Calculated values of lattice parameters a, crystals of the CsCl type

For 7 crystals of the CsCl type, the lattice parameters a were calculated with LDA in VASP. The results are given below. The mean atomic mass is not a calculated result but follows directly from the formula.

```
crystal  a (Å)  mean atomic mass (u)
ZrOs     3.228                 140.7
TlCl     3.696                 119.9
HfOs     3.200                 184.4
IrB      2.666                 101.5
NaH      2.873                  12.0
TiOs     3.044                 119.0
AlP      3.074                  29.0
```

The lattice parameter a ranges from 2.666 Å for IrB to 3.696 Å for TlCl. In general, a higher mean atomic mass goes with a larger lattice parameter a in this table. The tendency does not hold for HfOs and TlCl. Although HfOs has a higher mean atomic mass (184.4 u against 119.9 u), its lattice parameter a is smaller (3.200 Å against 3.696 Å). For TiOs 3.044 Å, ZrOs 3.228 Å, HfOs 3.200 Å, where only one element changes down a group, the lattice parameter a neither rises nor falls consistently.